## Calculated bulk modulus and formation energy of crystals of space group R32

Here are the bulk modulus and formation energy I calculated for 14 crystals of space group R32, using SevenNet-0 as implemented in SevenNet. The mean atomic mass in the table is not a result of the calculations but follows directly from the formula.

\begin{tabular}{lrrr}
\hline
crystal & mean atomic mass (u) & bulk modulus (GPa) & formation energy (eV/atom) \\
\hline
Co2NiRh3 & 80.88 & 171 & 0.084 \\
Zr3Mn3Bi2 & 107.06 & 86 & 0.071 \\
Cr3Pt2W3 & 137.21 & 268 & -0.111 \\
Nb3V3Ga2 & 71.37 & 186 & -0.166 \\
HfTi2N3 & 52.71 & 278 & -1.540 \\
RbZn2BCl2O3 & 38.44 & 25 & -1.896 \\
ZnSiO3 & 28.29 & 193 & -2.047 \\
ScIn3O6 & 48.54 & 156 & -2.076 \\
ScInO3 & 41.55 & 159 & -2.561 \\
ScGaO3 & 32.54 & 190 & -2.678 \\
SrY2B2O7 & 33.25 & 61 & -2.979 \\
ScAl3O6 & 22.19 & 214 & -3.108 \\
YAlO3 & 32.78 & 166 & -3.125 \\
ScAlO3 & 23.99 & 198 & -3.253 \\
\hline
\end{tabular}

- The bulk modulus ranges from 25 GPa for RbZn2BCl2O3 up to 278 GPa for HfTi2N3.
- The mean atomic mass and the bulk modulus do not seem to be connected in any obvious way here.
- Take ScAlO3 198 GPa, ScGaO3 190 GPa, ScInO3 159 GPa, where one element moves down its group and the rest stay the same. The bulk modulus goes down at every step.
- For SrY2B2O7 and YAlO3 the mean atomic mass is nearly the same, 33.25 u against 32.78 u, whereas the bulk modulus differs markedly, 61 GPa against 166 GPa.